Crystals that contain copper: densities of states near the Fermi level

For 13 crystals that contain copper, the table gives the densities of states near the Fermi level as calculated with WC in Quantum ESPRESSO 7.5. Structures were not relaxed with the method used here but earlier, with r2SCAN. Only the formula is needed for the mean atomic mass, so it does not depend on the calculations.

| crystal | structure | DOS within 0.2 eV of the Fermi level (states/eV per atom) | mean atomic mass (u) |
|---|---|---|---|
| BaCuRuAs2 | I-4m2 | 0.71 | 90.36 |
| InCu6Sn | Fm-3m | 0.29 | 76.85 |
| ZnCuTeS | R3m | 0.59 | 72.15 |
| LaCuO3 | R-3c | 0.27 | 50.09 |
| Al2CoCu | Cmme | 0.12 | 44.11 |
| Al3Cu2 | P-3m1 | 0.26 | 41.61 |
| CdCu2S2 | I4/mmm | 0.40 | 60.72 |
| ScCuGe | P-62m | 0.17 | 60.38 |
| Al3Ni2Cu3 | C2/m | 0.34 | 48.62 |
| LiCuH2 | P4/mmm | 0.12 | 18.13 |
| Al4CuRu | P4/mmm | 0.35 | 45.42 |
| AlCu | C2/m | 0.20 | 45.26 |
| SrCu4CS | P-6m2 | 0.25 | 55.12 |

On the whole, the mean atomic mass is higher where the density of states near the Fermi level is higher. Against this tendency, Al4CuRu has a higher density of states near the Fermi level than ScCuGe (0.35 states/eV per atom against 0.17 states/eV per atom) and still a lower mean atomic mass (45.42 u against 60.38 u).

Whether each of these crystals can be made is not shown by calculations of this kind, and a few of them exist only on paper.